Computed estimated Vickers hardness and transverse speed of sound of crystals of space group Cm

The following values are calculated, not measured: estimated Vickers hardness and transverse speed of sound for 9 crystals of space group Cm, obtained with PET-OMat-S in UPET 0.3.1. Unlike the other columns, the mean atomic mass is taken from the formula rather than from any calculation.

| crystal | mean atomic mass (u) | estimated Vickers hardness (GPa) | transverse speed of sound (km/s) |
|---|---|---|---|
| Al2PN | 24.7 | 9.98 | 4.92 |
| Si9Sn | 37.1 | 7.87 | 4.28 |
| AlGa3In2N6 | 45.8 | 13.14 | 3.83 |
| AlGa5As2P4 | 54.1 | 6.85 | 3.32 |
| Si3GeSn2 | 65.7 | 5.78 | 3.00 |
| AlIn5As3P3 | 76.6 | 4.48 | 2.51 |
| SiGe4Sn5 | 91.2 | 4.33 | 2.36 |
| SiGe5Sn6 | 92.0 | 4.19 | 2.32 |
| In6SbAs5 | 98.8 | 3.54 | 2.10 |

There is a general tendency for the estimated Vickers hardness to be higher in crystals whose transverse speed of sound is higher, with some departures. One departure from the trend: Al2PN has a higher transverse speed of sound than AlGa3In2N6 (4.92 km/s versus 3.83 km/s), while its estimated Vickers hardness is lower (9.98 GPa versus 13.14 GPa).